Calculations with PBEsol in Quantum ESPRESSO 7.5 provided the outward shift of the neighbours and gap between filled and empty levels of 11 point defects in crystals that contain tellurium, which are listed in the table below.

\begin{tabular}{lrrrr}
\hline
crystal & crystal structure & defect & mean outward shift of neighbours (Å) & gap between filled and empty levels (eV) \\
\hline
Li2Cu2TeSe & P4mm & Te vacancy, cell of 23 atoms & -0.125 & 0.736 \\
Zn4CdTeSe4 & R3m & Se vacancy (site 1 of 4), cell of 29 atoms & -0.323 & 0.000 \\
ZnCd3Te4 & Amm2 & Cd-on-Zn antisite, cell of 32 atoms & 0.142 & 0.685 \\
MgMnTe2 & P3m1 & Te vacancy (site 6 of 6), cell of 35 atoms & -0.529 & 0.187 \\
Pb2TeSe & R-3m & Te-on-Se antisite, cell of 28 atoms & 0.105 & 0.381 \\
Hg6Te5S & P3m1 & Te-on-Hg antisite (site 3 of 6), cell of 36 atoms & 0.044 & 0.063 \\
Zn3TeSeS & P3m1 & S-on-Se antisite, cell of 24 atoms & -0.083 & 0.281 \\
Hg6Te3Se2S & P3m1 & Se vacancy (site 2 of 2), cell of 35 atoms & -0.034 & 0.000 \\
MgPb2Te2Se & P3m1 & Se-on-Pb antisite (next to 3 Se and 3 Te), cell of 24 atoms & 0.124 & 0.314 \\
Cd4Te2SeS & R3m & Te-on-S antisite, cell of 32 atoms & 0.191 & 0.097 \\
SnPb4TeSe4 & R3m & Pb vacancy (site 2 of 4), cell of 29 atoms & 0.089 & 0.000 \\
\hline
\end{tabular}

With 0.191 Å, the outward shift of the neighbours of the Te-on-S antisite in Cd4Te2SeS is the largest in the table. That of the Te vacancy in MgMnTe2, −0.529 Å, is the smallest. Within this set, the outward shift of the neighbours does not follow the gap between filled and empty levels in any clear way. The mean outward shift of the neighbours is 0.106 Å among the 3 crystals that contain lead and −0.090 Å among the others.